PBE calculations in the unnamed plane-wave code gave the density and volume per atom listed here for 8 crystals that contain sodium. The mean atomic mass is not a calculated result but follows from the formula.

```
crystal,structure,density (g/cm³),volume per atom (Å³),mean atomic mass (u)
NaH2,P-6m2,1.06,13.08,8
NaC3,P6/mmm,2.38,10.28,15
NaF,I4/mmm,2.69,12.96,21
BaNaBr3,cubic perovskite,2.71,49.08,80
NaCuH3,cubic perovskite,3.46,8.61,18
NaLa,WC type,3.76,35.79,81
NaZr2,cubic Laves,4.31,26.41,68
NaW,P4/mmm,8.44,20.34,103
```

The highest density belongs to NaW at 8.44 g/cm³, the lowest density to NaH2 at 1.06 g/cm³. A higher mean atomic mass tends to go with a higher density. NaF goes against this: its mean atomic mass is higher than that of NaCuH3 (21 u against 18 u), yet its density is lower (2.69 g/cm³ against 3.46 g/cm³). The lower density of NaF comes from its larger volume per atom: 12.96 Å³, against 8.61 Å³ for NaCuH3. This outweighs its heavier atoms.